This section collects minimum direct gaps for 8 crystals that contain selenium. The values are results of HSE06+D3(BJ)-ATM calculations carried out with the unnamed plane-wave code. Before these calculations, all structures were relaxed with PBE. Only the mean atomic mass is not a calculated quantity here. It is fixed by the formula.

| crystal | structure | mean atomic mass (u) | minimum direct gap (eV) |
|---|---|---|---|
| ZnSe | P6_3mc | 72 | 2.278 |
| Zr3TiSe8 | Amm2 | 79 | 1.489 |
| InCuSe2 | I-42d | 84 | 0.619 |
| HfPtSe2S2 | Imm2 | 99 | 1.328 |
| ZnCdTeSe | R3m | 96 | 1.539 |
| Zn2SeS | P3m1 | 60 | 2.456 |
| Zn3CdSe2S2 | P3m1 | 66 | 1.746 |
| GaCuSeS | Cc | 61 | 1.529 |

The minimum direct gap ranges from 0.619 eV for InCuSe2 to 2.456 eV for Zn2SeS. When the crystals are compared pairwise, the one with the larger minimum direct gap mostly has the lower mean atomic mass. Against this trend, ZnSe has a larger minimum direct gap than GaCuSeS (2.278 eV versus 1.529 eV), and still the mean atomic mass of ZnSe is higher: 72 u against 61 u. The same kind of deviation is seen between ZnCdTeSe and Zr3TiSe8. The minimum direct gap of ZnCdTeSe is larger than that of Zr3TiSe8 (1.539 eV and 1.489 eV), and yet the mean atomic mass of ZnCdTeSe is higher, at 96 u against 79 u. Among the entries, 4 contain zinc. Their mean minimum direct gap is 2.005 eV, compared with 1.241 eV for the rest. ZnCdTeSe and GaCuSeS have nearly the same minimum direct gap (1.539 eV and 1.529 eV), but their mean atomic mass differs clearly: 96 u against 61 u.